### Worked example on crystals that contain silicon: static permittivity, minimum direct gap and electronic permittivity

In the table, 19 crystals that contain silicon appear with their static permittivity, minimum direct gap and electronic permittivity. Each value was calculated with PBE in VASP.

| crystal | static relative permittivity | minimum direct gap (eV) | electronic relative permittivity |
|---|---|---|---|
| SiO2 (C2) | 3.45 | 5.64 | 2.041 |
| SiO2 (I-42d) | 3.90 | 5.71 | 2.199 |
| HfSiO4 (F-43m) | 3.86 | 4.78 | 2.233 |
| SiCO4 (F-43m) | 5.20 | 5.78 | 2.326 |
| Si3GeO8 (C2) | 4.39 | 4.65 | 2.369 |
| SnSiO4 (I-4) | 5.05 | 3.37 | 2.613 |
| MgSiO3 (R-3) | 9.99 | 5.94 | 3.152 |
| Mg4ZrSiO8 (C2/m) | 15.65 | 3.25 | 3.436 |
| SiGeO4 (I4_1md) | 14.45 | 2.68 | 3.922 |
| SiGeO4 (P-42_1m) | 13.78 | 2.63 | 3.944 |
| HfSi3O8 (P2) | 18.58 | 4.76 | 4.032 |
| ZrHfSi2O8 (I-4) | 15.69 | 4.45 | 4.428 |
| ZrSiO4 (Cmmm) | 33.47 | 1.40 | 4.570 |
| TiSi3O8 (Immm) | 31.27 | 1.73 | 4.585 |
| MgSiN2 (R3m) | 9.56 | 1.44 | 4.814 |
| Si5GeN8 (I-4) | 9.75 | 3.68 | 4.856 |
| ZrSi5N8 (I-4) | 12.89 | 3.28 | 5.425 |
| ZrSi5N8 (R-3m) | 27.22 | 1.59 | 6.492 |
| SiC (P-6m2) | 10.62 | 2.75 | 8.644 |

Of all entries, SiC had the highest electronic permittivity (8.644) and SiO2 (C2) the lowest electronic permittivity (2.041). As a rule, though not without exceptions, the crystals with the higher electronic permittivity were those with the smaller minimum direct gap. Comparing Si5GeN8 with SiGeO4 (P-42_1m) gave a counterexample. The electronic permittivity of Si5GeN8, 4.856, was higher than that of SiGeO4 (P-42_1m), 3.944, whereas its minimum direct gap, 3.68 eV, was larger than the 2.63 eV found for SiGeO4 (P-42_1m).